### Point defects in crystals that contain germanium: distance to the site's neighbours, substitution energy and change in volume per atom

Below are 12 point defects in crystals that contain germanium with their distance to the site's neighbours, substitution energy and change in volume per atom. All values come from SevenNet-0 calculations run in SevenNet 0.13.0.

| crystal | crystal structure | defect | mean distance to neighbours (Å) | substitution energy (eV) | change in volume (%) |
|---|---|---|---|---|---|
| LaYGeO5 | Pc | N-doped, cell of 32 atoms | 1.791 | 4.811 | 1.9 |
| Ge3N4 | I-43d | C-doped, cell of 28 atoms | 1.897 | 2.417 | 0.9 |
| Ge5SnN8 | R-3m | C-doped, cell of 28 atoms | 2.016 | 1.909 | 0.6 |
| SiGe | Cm | Mn-doped, cell of 36 atoms | 2.310 | 1.519 | 0.0 |
| Si3GeSnC3 | P3m1 | Ga-doped, cell of 32 atoms | 2.410 | 0.075 | -0.7 |
| Si7Ge | R3m | Sb-doped, cell of 32 atoms | 2.559 | 0.509 | 1.1 |
| Si10GeSn5 | P2 | Mg-doped, cell of 32 atoms | 2.589 | 0.711 | 0.0 |
| SiGe3 | P3m1 | Sb-doped, cell of 36 atoms | 2.619 | 0.345 | 1.3 |
| WSiGe | I4mm | Ga-doped, cell of 27 atoms | 2.697 | -0.135 | 0.1 |
| MoSiGe | I4mm | Pb-doped, cell of 27 atoms | 2.759 | 2.428 | 2.1 |
| Ru4Si3Ge | R3 | As-doped, cell of 32 atoms | 2.774 | 0.275 | 0.5 |
| Mg2Ge | antifluorite | Li-doped, cell of 48 atoms | 2.789 | -0.162 | -0.3 |

The change in volume per atom mostly follows the substitution energy. A crystal whose substitution energy is higher usually also has a larger change in volume per atom. Compare C-doped Ge5SnN8 and Sb-doped SiGe3: the substitution energy of C-doped Ge5SnN8 is higher (1.909 eV against 0.345 eV), while its change in volume per atom of 0.6 % is smaller than the 1.3 % of Sb-doped SiGe3. Similar substitution energies do not imply similar changes in volume per atom: C-doped Ge3N4 and Pb-doped MoSiGe have substitution energies of 2.417 eV and 2.428 eV but changes in volume per atom of 0.9 % and 2.1 %.

Only neutral defects are considered. Their energies assume atoms are exchanged with the pure elements.